In this exercise we work with 17 crystals that contain gallium, whose band gaps were computed at the LAK level in VASP 6.6.1. These values were computed on structures relaxed beforehand with PBEsol. Unlike the other columns, the mean atomic mass comes from the chemical formula, not from the calculations.

```
crystal      structure  band gap (eV)  mean atomic mass (u)
ScGaO3              R3           4.79                  32.5
Ba2TaGaO6        Fm-3m           4.69                  62.1
MgAlGaO4           R3m           3.94                  26.4
ScGa2InO6           R3           3.77                  39.5
YGa2InO6            R3           3.45                  43.9
GaIn2P3           P3m1           1.45                  65.4
YSc2GaN4         I-4m2           1.27                  38.1
AlGa6SbAs6          Cm           1.15                  72.6
Al3Ga2SbAs4        R3m           0.95                  64.2
VGaC2              R3m           0.67                  36.2
GaIn2           I4/mmm           0.00                  99.8
Al3GaSb4          Pmm2           0.00                  79.7
Al2Ga4SbN5          Pm           0.00                  43.7
GaSb              Pa-3           0.00                  95.7
Al2GaCu2          P3m1           0.00                  50.2
CaGaAgSb2         P3m1           0.00                  92.2
Ga4Ni3Pt          Cmmm           0.00                  81.3
```

If only the 5 crystals that contain oxygen are taken, the mean band gap is 4.13 eV. Without them it is 0.46 eV. Next, set band gap against mean atomic mass. On the whole, the crystals with a larger band gap are those with a lower mean atomic mass. Ba2TaGaO6 runs against this trend. Its band gap is larger than that of VGaC2 (4.69 eV against 0.67 eV), yet its mean atomic mass is higher (62.1 u against 36.2 u). Turning to AlGa6SbAs6 and Al2Ga4SbN5, we meet another exception. The band gap is larger for AlGa6SbAs6 (1.15 eV) than for Al2Ga4SbN5 (0.00 eV), yet the mean atomic mass of AlGa6SbAs6 is higher, at 72.6 u compared with 43.7 u for Al2Ga4SbN5.